We run Quantum ESPRESSO 7.5 with PBE on 6 crystals that contain lithium and report their calculated entropy at 298 K and heat capacity at 300 K in the table. We derive the mean atomic mass from the formula, not from the calculations.

| crystal | entropy at 298 K (J/(K·mol of atoms)) | isobaric heat capacity at 300 K (J/(K·mol of atoms)) | mean atomic mass (u) |
|---|---|---|---|
| Li2O (antifluorite) | 12.9 | 18.3 | 9.96 |
| Li2S (antifluorite) | 20.3 | 21.6 | 15.31 |
| LiF (rock salt) | 18.9 | 21.9 | 12.97 |
| Li2Se (antifluorite) | 25.7 | 22.6 | 30.95 |
| Li2Te (antifluorite) | 30.4 | 23.2 | 47.16 |
| NaLiS (half-Heusler) | 28.6 | 23.9 | 20.66 |

Crystals with a higher entropy at 298 K mostly have a higher heat capacity at 300 K as well. Li2S and LiF run against this tendency: Li2S has the higher entropy at 298 K of the two (20.3 J/(K·mol of atoms) against 18.9 J/(K·mol of atoms)), yet its heat capacity at 300 K, 21.6 J/(K·mol of atoms), is lower than that of LiF, 21.9 J/(K·mol of atoms).